For 12 point defects in crystals that contain bismuth, the maximum shift of a host atom and outward shift of the neighbours were calculated with LDA in VASP and are given in the table.

| crystal | crystal structure | defect | max. shift of a host atom (Å) | mean outward shift of neighbours (Å) |
|---|---|---|---|---|
| PtBi | NiAs type | Pt-on-Bi antisite, cell of 32 atoms | 0.1 | -0.106 |
| GeBiSbTe4 | – | Te vacancy (next to 3 Bi and 3 Ge), sheet, cell of 27 atoms | 0.2 | -0.076 |
| Ba2AgAuBi2 | P-6m2 | Bi vacancy (next to 3 Ag), cell of 23 atoms | 0.1 | -0.069 |
| ReBiO4 | Cmcm | O vacancy (site 1 of 3), cell of 23 atoms | 0.3 | -0.054 |
| Bi3SbSe6 | – | Bi vacancy (site 2 of 3), sheet, cell of 19 atoms | 0.3 | -0.052 |
| CuBiSeO | P4/nmm | O vacancy, cell of 31 atoms | 0.2 | -0.040 |
| Bi2TeO2 | I4/mmm | Bi-on-Te antisite, cell of 25 atoms | 0.0 | -0.006 |
| YPtBi | half-Heusler | Bi vacancy, cell of 23 atoms | 0.1 | 0.095 |
| BiSbTe2 | P3m1 | Te-on-Sb antisite (site 3 of 3), cell of 36 atoms | 0.1 | 0.102 |
| TlBiTeSe | R3m | Te-on-Se antisite, cell of 28 atoms | 0.2 | 0.118 |
| LuPtBi | half-Heusler | Bi-on-Pt antisite, cell of 24 atoms | 0.2 | 0.213 |
| Ru2Bi2O7 | Fd-3m | Bi-on-Ru antisite, cell of 44 atoms | 0.3 | 0.246 |

No clear link between maximum shift of a host atom and outward shift of the neighbours appears here. Outward shift of the neighbours ranges from -0.106 Å for the Pt-on-Bi antisite in PtBi to 0.246 Å for the Bi-on-Ru antisite in Ru2Bi2O7.